### Results for point defects in crystals that contain aluminium, change in volume per atom and distance to the site's neighbours

All 11 point defects in crystals that contain aluminium in the table were run through UPET with PET-MAD-S 1.6 to obtain their change in volume per atom and distance to the site's neighbours.

| crystal | crystal structure | defect | change in volume (%) | mean distance to neighbours (Å) |
|---|---|---|---|---|
| Al3In | I4/mmm | Pb-doped, cell of 32 atoms | 3.29 | 3.12 |
| HfAl3 | I4/mmm | Pb-doped, cell of 36 atoms | 1.79 | 2.98 |
| AlInAs2 | P-3m1 | Cd-doped, cell of 36 atoms | 1.22 | 2.77 |
| Sc2AlSi2 | P4/mbm | Tl-doped, cell of 30 atoms | 1.78 | 2.75 |
| Al2AgPd | Heusler | 6.25% Si | -0.06 | 2.69 |
| AlGa2SbAs2 | P3m1 | Cd-doped, cell of 24 atoms | 1.36 | 2.64 |
| AlGa2In3P6 | P3m1 | 16.7% Ge | 1.45 | 2.64 |
| Al2RhRu | P4/mmm | Pd-doped, cell of 32 atoms | 0.23 | 2.61 |
| AlGa2Sb2As | P2_1 | Zn-doped, cell of 24 atoms | -0.37 | 2.59 |
| AlIr2Si2 | P-3m1 | 8.33% Cu | 0.22 | 2.59 |
| AlIn2AsP2 | P3m1 | C-doped, cell of 24 atoms | -3.67 | 2.16 |

Sorting by distance to the site's neighbours roughly sorts by change in volume per atom as well, with a larger distance to the site's neighbours usually meaning a larger change in volume per atom. Compared with AlGa2In3P6 with 16.7% Ge, Cd-doped AlInAs2 has a larger distance to the site's neighbours, 2.77 Å against 2.64 Å, and nevertheless a smaller change in volume per atom, 1.22 % against 1.45 %.